# Table of volume per atom, density and band gap for crystals of three elements

For each of 16 crystals of three elements, the table gives the volume per atom, density and band gap as calculated with PBE+U in the unnamed plane-wave code.

```
crystal,volume per atom (Å³),density (g/cm³),band gap (eV)
TiSiO4 (Pmma),20.9,1.86,3.5
TiSi2O6 (C222),16.0,2.30,4.2
CaCO3 (R-3c),12.7,2.62,5.1
Si2GeO6 (C222),14.9,2.78,4.5
HfGeO4 (F-43m),25.8,3.38,4.5
ZnCO3 (R-3c),9.8,4.24,3.8
YScO3 (cubic perovskite),12.9,4.68,2.4
Si3GeO8 (P4/mmm),8.3,4.73,0.9
Ti3GeO8 (P4/mmm),9.5,5.01,0.6
Zn4TeSe3 (P-43m),25.2,5.15,1.1
WMo2O9 (P-3m1),13.9,5.16,0.2
YTiO3 (cubic perovskite),11.8,5.18,0.0
GaCuSe2 (I-42d),23.0,5.26,0.7
YAlO3 (cubic perovskite),10.2,5.32,2.9
Nb3GeO8 (P4/mmm),10.7,6.21,0.0
Ce3ZrO8 (P4/mmm),13.0,6.80,2.3
```

Similar density does not imply similar band gap: GaCuSe2 and YAlO3 have values of density of 5.26 g/cm³ and 5.32 g/cm³, yet values of band gap of 0.7 eV and 2.9 eV. Crystals with a higher density tend to have a smaller band gap. An exception is YAlO3: its density is higher than that of Ti3GeO8 (5.32 g/cm³ against 5.01 g/cm³), yet its band gap is larger (2.9 eV against 0.6 eV). The tendency also fails for Ce3ZrO8 relative to WMo2O9. With a higher density (6.80 g/cm³ against 5.16 g/cm³), Ce3ZrO8 has a band gap of 2.3 eV, which is larger than the 0.2 eV of WMo2O9.